Films with (110) faces: minimum direct gap, ionisation energy and electron affinity

We now look at 6 films with (110) faces. Their minimum direct gap, ionisation energy and electron affinity, as given below, come from PBE calculations carried out in SIESTA. We take the crystal structures as relaxed earlier with r2SCAN.

```
crystal	crystal structure	film	minimum direct gap (eV)	ionisation energy (eV)	electron affinity (eV)
YN(110)	rock salt	6.9 Å	1.100	2.5	1.47
GeO2(110)	rutile	9.4 Å	1.401	7.5	6.08
AlAs(110)	zinc blende	18.1 Å	1.550	5.2	4.20
Cs2PtBr6(110)	Fm-3m	3.9 Å	1.709	6.0	4.30
Al2AsP(110)	Pmn2_1	10.2 Å	1.853	5.3	3.60
Ba2YNbO6(110)	Fm-3m	12.0 Å	2.830	4.9	2.12
```

Crystals with a larger electron affinity mostly have a higher ionisation energy as well, although this is a tendency rather than a strict rule. Compare AlAs(110) with Al2AsP(110). Although the electron affinity of AlAs(110) (4.20 eV) is larger than that of Al2AsP(110) (3.60 eV), the ionisation energy of AlAs(110) (5.2 eV) is lower than that of Al2AsP(110) (5.3 eV).